## Shear modulus, elastic constant C12, refractive index and Debye temperature for a set of crystals that contain oxygen

For 14 crystals that contain oxygen, I calculated the shear modulus, elastic constant C12, refractive index and Debye temperature with PBEsol in the unnamed code. The results are in the table below.

| crystal | structure | shear modulus (GPa) | C12 (GPa) | long-wavelength refractive index | elastic Debye temperature (K) |
|---|---|---|---|---|---|
| Rb2IBrO6 | R3m | 14.60 | 13.62 | 1.82 | 230 |
| Ba3Ta2O8 | R-3m | 25.52 | 43.65 | 1.94 | 253 |
| LiPbBO4 | I-4 | 33.65 | 49.00 | 2.15 | 351 |
| HfSnO3 | cubic perovskite | 84.62 | 90.62 | 2.77 | 442 |
| NaZr2BiO6 | R3 | 61.67 | 93.11 | 2.30 | 436 |
| Ba3Zr2HfO9 | P-3m1 | 100.55 | 94.80 | 2.21 | 514 |
| Ba3Ti2SnO9 | P-3m1 | 107.65 | 99.59 | 2.39 | 569 |
| HfO2 | fluorite | 116.16 | 108.72 | 2.32 | 493 |
| CaPbO3 | R-3 | 45.95 | 108.75 | 2.22 | 356 |
| Ba2Ti3PbO9 | P-3m1 | 109.35 | 110.81 | 2.70 | 570 |
| MgHfO3 | R-3 | 77.33 | 135.46 | 2.00 | 480 |
| GaInO3 | P6_3/mmc | 76.39 | 153.29 | 2.15 | 499 |
| ZrZnO3 | R-3 | 38.84 | 170.22 | 2.23 | 383 |
| SiO2 | rutile | 209.30 | 195.92 | 1.87 | 1164 |

The highest shear modulus belongs to SiO2 (209.30 GPa), and the lowest shear modulus to Rb2IBrO6 (14.60 GPa). Crystals with a higher Debye temperature tend, on the whole, to have a higher shear modulus as well. An exception can be seen in Ba3Zr2HfO9, whose Debye temperature (514 K) is higher than that of HfO2 (493 K), while its shear modulus (100.55 GPa) is lower than that of HfO2 (116.16 GPa).